**Data set: films that contain selenium and their electron affinity and minimum direct gap**

Each row of the table is one of 6 films that contain selenium. The columns give electron affinity and minimum direct gap, calculated with rev-vdW-DF2 and the program VASP. The crystal structures were relaxed beforehand with r2SCAN.

\begin{tabular}{lrrrr}
\hline
crystal & crystal structure & film & electron affinity (eV) & minimum direct gap (eV) \\
\hline
InAgSe2(110) & I-42d & 8.6 Å & 4.8 & 1.0 \\
Pb3TeSe2(010) & C2/c & 19.8 Å & 4.5 & 0.4 \\
Ge6TeSe5(010) & Cm & 5.9 Å & 4.4 & 1.1 \\
ZnCdSe2(11-20) & P3m1 & 6.2 Å & 4.2 & 1.8 \\
CdPbSe2(10-10) & P6\_3mc & 3.7 Å & 4.1 & 1.4 \\
Ca2TeSe(11-20) & R3m & 9.5 Å & 3.1 & 2.3 \\
\hline
\end{tabular}

There is a general trend between the electron affinity and the minimum direct gap. It is not strict, but a larger electron affinity mostly means a smaller minimum direct gap. InAgSe2(110) and Pb3TeSe2(010) run against this tendency. Although InAgSe2(110) has the larger electron affinity (4.8 eV, compared with 4.5 eV for Pb3TeSe2(010)), its minimum direct gap of 1.0 eV is larger than the 0.4 eV of Pb3TeSe2(010). Look at the column for the minimum direct gap. Its largest entry, 2.3 eV, is that of Ca2TeSe(11-20). Its smallest entry, 0.4 eV, is that of Pb3TeSe2(010).